Values of minimum direct gaps in crystals that contain indium

The minimum direct gaps in this table rest on calculations with PBEsol in GPAW 26.7.0 and cover 8 crystals that contain indium. The geometries rest on a prior relaxation with PBE+D3(BJ), a different method from the one used for the values. The mean atomic mass does not come from the calculations. It follows from the formula.

```
crystal	structure	mean atomic mass (u)	minimum direct gap (eV)
In2Te5	Cmc2_1	123.95	0.764
InBiTeSe2	R3m	121.87	1.082
InB5Sb3N3	C2	48.01	0.564
Ga3InSe3S	P3m1	74.12	0.625
GaInSe2	R3m	85.62	0.249
In2SbBr	Cm	107.83	0.383
GaInSe2	P-6m2	85.62	0.400
GaInS2	P-6m2	62.17	0.943
```

InBiTeSe2 shows the largest minimum direct gap in the table, at 1.082 eV, while GaInSe2 (R3m) shows the smallest minimum direct gap, at 0.249 eV. No clear pattern connects the mean atomic masses in this table with the minimum direct gaps.